This table covers 15 films that contain indium. For each crystal it gives the band gap, electron affinity and ionisation energy. The values come from calculations with HSE06@PBE, run in GPAW. The geometries come from an earlier relaxation with PBEsol, a separate method.

\begin{tabular}{lrrrrr}
\hline
crystal & crystal structure & film & band gap (eV) & electron affinity (eV) & ionisation energy (eV) \\
\hline
In2SbP(110) & – & 8 Å, Sb at the surface & 0.985 & 3.532 & 4.5 \\
AlGaInSb3(100) & Imm2 & 11.1 Å & 1.025 & 3.813 & 4.8 \\
AlIn2Sb3(100) & I-4m2 & 9.1 Å & 1.242 & 3.654 & 4.9 \\
Ga2In2Sb3As(11-20) & – & 9 Å, As at the surface & 1.500 & 3.643 & 5.1 \\
InAlN2(11-20) & R3m & 5.0 Å & 1.575 & 4.197 & 5.8 \\
AlIn2P3(010) & Cc & 18.2 Å & 1.828 & 3.966 & 5.8 \\
AlGa2In3P6(100) & C2 & 6.0 Å & 1.266 & 4.596 & 5.9 \\
In2SeS(100) & Pmn2\_1 & 6.1 Å & 1.278 & 4.637 & 5.9 \\
AlGaIn3P5(010) & Cm & 4.0 Å & 2.550 & 3.434 & 6.0 \\
AlIn3N4(11-20) & P3m1 & 3.4 Å & 2.300 & 4.001 & 6.3 \\
Li2In2SeS3(11-20) & – & 8 Å, Se at the surface & 3.331 & 3.579 & 6.9 \\
GaInO3(10-10) & P6\_3/mmc & 8.6 Å & 2.686 & 4.694 & 7.4 \\
RbInBr4(010) & P2\_1/c & 10.8 Å & 3.486 & 4.103 & 7.6 \\
AlGaIn2O6(11-20) & R-3 & 7.9 Å & 2.941 & 4.841 & 7.8 \\
In2Si2O7(110) & C2/m & 5.2 Å & 3.948 & 4.711 & 8.7 \\
\hline
\end{tabular}

The largest band gap belongs to In2Si2O7(110). The smallest band gap belongs to In2SbP(110). The table shows a tendency. The ionisation energy mostly grows with the band gap. Ga2In2Sb3As(11-20) and AlGa2In3P6(100) go against this tendency. The band gap of Ga2In2Sb3As(11-20) is larger, at 1.500 eV against 1.266 eV. Yet its ionisation energy is lower, at 5.1 eV against 5.9 eV. 3 crystals in the table contain oxygen. Their mean band gap is 3.192 eV. The mean for the other crystals is 1.864 eV.